**Calculated distance to the site's neighbours, change in volume per atom and maximum gap near the Fermi level of point defects in crystals that contain tin**

The calculations cover 15 point defects in crystals that contain tin. They were run with HSE06 in the unnamed plane-wave code. The table collects the resulting distance to the site's neighbours, change in volume per atom and maximum gap near the Fermi level.

| crystal | crystal structure | defect | mean distance to neighbours (Å) | change in volume (%) | max. gap near the Fermi level (eV) |
|---|---|---|---|---|---|
| SrSnO3 | Imma | 16.7% S | 2.48 | 12.275 | 2.18 |
| CdSnO3 | Pnma | 8.33% Se | 2.52 | 8.406 | 1.45 |
| CdSiSnO5 | C2/c | In-doped, cell of 32 atoms | 2.01 | 3.788 | 2.00 |
| BaSnO3 | cubic perovskite | 4.17% S | 2.31 | 3.261 | 1.80 |
| SnO2 | rutile | 3.12% P | 2.36 | 3.009 | 1.68 |
| Ba2SnO4 | I4/mmm | Bi-doped, cell of 35 atoms | 2.19 | 2.489 | 1.85 |
| Ga4SnSb2Te | I-42m | I-doped, cell of 32 atoms | 2.99 | 2.214 | 0.58 |
| ZnAg2SnS4 | I-42m | Br-doped, cell of 32 atoms | 2.80 | 2.047 | 0.50 |
| Ca2SnO4 | Pbam | Pb-doped, cell of 28 atoms | 2.18 | 1.388 | 3.84 |
| MgAg2SnTe4 | I-42m | In-doped, cell of 40 atoms | 2.84 | 0.784 | 0.59 |
| SnS | Pnma | Zn-doped, cell of 32 atoms | 2.28 | 0.732 | 1.45 |
| ZnSnO3 | R-3 | 7.14% Ta | 2.00 | 0.666 | 3.34 |
| BaAu2SnS4 | C222_1 | Pb-doped, cell of 32 atoms | 2.53 | 0.360 | 1.33 |
| Cu2ZnSnS4 | I-42m | Nb-doped, cell of 32 atoms | 2.36 | -0.634 | 0.83 |
| ZnIn2SnAs4 | I-42m | P-doped, cell of 32 atoms | 2.53 | -0.677 | 0.56 |

Of all crystals in the table, Pb-doped Ca2SnO4 has the largest maximum gap near the Fermi level, at 3.84 eV. The smallest maximum gap near the Fermi level belongs to Br-doped ZnAg2SnS4, at 0.50 eV. A larger distance to the site's neighbours usually means a smaller maximum gap near the Fermi level in this table. The link is a tendency, not an exact one. Compare SrSnO3 with 16.7% S with Zn-doped SnS. The distance to the site's neighbours of SrSnO3 with 16.7% S is larger, 2.48 Å against 2.28 Å. But the maximum gap near the Fermi level of SrSnO3 with 16.7% S is larger, 2.18 eV against 1.45 eV. Compare Bi-doped Ba2SnO4 with Pb-doped Ca2SnO4. The distance to the site's neighbours is almost equal, 2.19 Å against 2.18 Å. The maximum gap near the Fermi level, however, is 1.85 eV against 3.84 eV. Among the crystals that contain oxygen, 8 in all, the mean maximum gap near the Fermi level is 2.27 eV. Among the remaining ones it is 0.83 eV.